The table below lists the formation energy and mean nearest-neighbour distance I have calculated so far for 17 crystals that contain barium, using MACE-MPA-0 in MACE 0.3.16. Unlike the other columns, the mean atomic mass needs no calculation beyond the formula.

| crystal | structure | mean atomic mass (u) | formation energy (eV/atom) | mean nearest-neighbour distance (Å) |
|---|---|---|---|---|
| BaZrAl4Ge4 | P2/m | 63 | -0.25 | 2.6287 |
| BaNaPdH3 | P6_3/mmc | 45 | -0.45 | 2.0559 |
| Ba2PbP2 | P-4m2 | 109 | -0.60 | 3.1554 |
| BaLiAs | P-6m2 | 73 | -0.95 | 2.9190 |
| Ba4BiPS | I4mm | 117 | -1.07 | 3.1002 |
| Ba3GeTe4 | Pm-3m | 124 | -1.24 | 3.4396 |
| Ba2CdTe3 | Pnma | 128 | -1.36 | 3.0819 |
| Ba2CdS3 | Pnma | 81 | -1.62 | 2.7772 |
| Ba4Te3Se | Pm-3m | 126 | -1.85 | 3.4946 |
| BaLaAgTeO6 | F-43m | 61 | -1.94 | 2.1864 |
| BaGeO3 | cubic perovskite | 52 | -2.20 | 2.1538 |
| Ba2LaPO6 | Fm-3m | 54 | -2.80 | 2.0637 |
| Ba2TaInO6 | Fm-3m | 67 | -2.82 | 2.2185 |
| BaCaYPO6 | F-43m | 39 | -2.86 | 2.0137 |
| Ba2SrTi4PbO12 | I4/mmm | 48 | -3.05 | 2.1525 |
| BaCaTi2O6 | P4mm | 37 | -3.23 | 2.0383 |
| BaCaZr2O6 | Imm2 | 46 | -3.36 | 2.2018 |

Of the crystals in the table, Ba4Te3Se has the largest mean nearest-neighbour distance (3.4946 Å) and BaCaYPO6 the smallest mean nearest-neighbour distance (2.0137 Å). I see a general tendency for a higher mean atomic mass to go with a larger mean nearest-neighbour distance. The trend does not hold for Ba2LaPO6 and BaCaZr2O6. Although the mean atomic mass of Ba2LaPO6 is higher (54 u compared with 46 u), its mean nearest-neighbour distance of 2.0637 Å is smaller than the 2.2018 Å of BaCaZr2O6. I see a further case with Ba2CdTe3 and Ba2PbP2: Ba2CdTe3 has the higher mean atomic mass (128 u, compared with 109 u for Ba2PbP2), but its mean nearest-neighbour distance is smaller, at 3.0819 Å against 3.1554 Å.

Some of these crystals exist only on paper, and calculations of this kind cannot show whether each of them can be made.